This page gives calculated maximum gap near the Fermi level, defect formation energy and maximum shift of a host atom for 6 phosphorus interstitials. The calculations were done in VASP at the PBE level.

```
crystal     crystal structure                                                                     defect  max. gap near the Fermi level (eV)  defect formation energy (eV)  max. shift of a host atom (Å)
GaP                     I-4m2  P interstitial, +1.2% biaxial strain in the (001) plane, cell of 33 atoms                                0.88                         3.672                            0.8
AlGa4P5                    Cm                                           P interstitial, cell of 31 atoms                                0.72                         3.196                            1.1
Al3GaP4                 P-43m                                           P interstitial, cell of 33 atoms                                0.42                         3.279                            1.1
InP               zinc blende                                           P interstitial, cell of 33 atoms                                0.42                         3.108                            0.9
AlInAsP                  P3m1                                           P interstitial, cell of 37 atoms                                0.28                         2.466                            1.4
Al2Ga2As3P               P3m1                                           P interstitial, cell of 33 atoms                                0.26                         2.549                            1.2
```

There is a rough trend that the maximum shift of a host atom is smaller where the defect formation energy is higher. The trend breaks for the P interstitial in Al3GaP4 and the P interstitial in InP. The P interstitial in Al3GaP4 has a defect formation energy of 3.279 eV and the P interstitial in InP one of 3.108 eV, yet the maximum shift of a host atom is 1.1 Å for the P interstitial in Al3GaP4 and 0.9 Å for the P interstitial in InP, so larger for the P interstitial in Al3GaP4. In terms of maximum shift of a host atom, the P interstitial in GaP sits at the low end with 0.8 Å and the P interstitial in AlInAsP at the high end with 1.4 Å.

These are neutral defects, with energies given for exchange of atoms with the pure elements.